Computed minimum direct gaps for a set of crystals that contain copper

Values of minimum direct gaps are given for 13 crystals that contain copper. They were obtained from HSEsol calculations run in VASP. Structures: relaxed with PBE+D3(BJ) prior to these calculations. Mean atomic mass: computed from the formula, independent of the calculations.

```
crystal     structure  minimum direct gap (eV)  mean atomic mass (u)
InCuBr4          C2/m                     1.78                 83.00
CuAgI2         P2_1/m                     2.22                106.30
CuBiSbCl         P3m1                     1.35                107.43
CuTe2I         P2_1/c                     1.45                111.41
CuTe2Br        P2_1/c                     1.40                 99.66
CuTe2Cl        P2_1/c                     1.32                 88.55
CuBiPCl          P3m1                     1.78                 84.74
CuCl         wurtzite                     2.32                 49.50
CuBiAsCl         P3m1                     1.46                 95.72
LaCuBi2Se5       P3m1                     0.59                112.81
CuCl         I4_1/amd                     2.68                 49.50
GaCuBr4          C2/m                     1.76                 75.48
Cu2WSe2S2        Fmm2                     2.08                 76.14
```

Crystals with a higher mean atomic mass tend to have a smaller minimum direct gap. The trend does not hold for CuAgI2 relative to GaCuBr4: mean atomic mass 106.30 u against 75.48 u, minimum direct gap 2.22 eV against 1.76 eV. The crystal with the higher mean atomic mass thus has the larger minimum direct gap.